Below are 12 crystals that contain lithium with their maximum zone-centre phonon frequency without LO shift, minimum optical phonon frequency and density. All values come from PBE calculations run in the unnamed plane-wave code.

| crystal | structure | max. phonon at Γ, no LO shift (cm⁻¹) | min. optical phonon at Γ (cm⁻¹) | density (g/cm³) |
|---|---|---|---|---|
| Li2ZrTeO6 | R3 | 761 | 152.36 | 4.94 |
| LiZr2BiO6 | P4/mmm | 750 | -236.93 | 5.84 |
| Li2Nb2ZnO7 | I4/mmm | 785 | -201.79 | 4.42 |
| LiMgC12 | P6/mmm | 1441 | 88.12 | 2.37 |
| LiTiPbH6 | F-43m | 1606 | -414.38 | 4.26 |
| LiInS2 | Pna2_1 | 361 | 55.58 | 3.29 |
| LiHgSi12 | P6/mmm | 568 | -162.35 | 2.14 |
| Li2CdPt | F-43m | 349 | 122.53 | 8.22 |
| Li2NbF6 | P-31m | 569 | 160.81 | 3.60 |
| Li3InB | Pm-3m | 605 | -91.44 | 2.99 |
| LiScO2 | P6_3/mmc | 905 | -108.79 | 2.75 |
| Li2Se | antifluorite | 338 | 271.35 | 2.85 |

We see no clear link between the density and the minimum optical phonon frequency among these crystals. At the two ends of the density range are Li2CdPt, with 8.22 g/cm³, and LiHgSi12, with 2.14 g/cm³. Densities from PBE are usually slightly too low, because the calculated volumes are slightly larger than measured. Phonon frequencies below zero are imaginary frequencies written with a minus sign. Any such value means this form of the structure is unstable.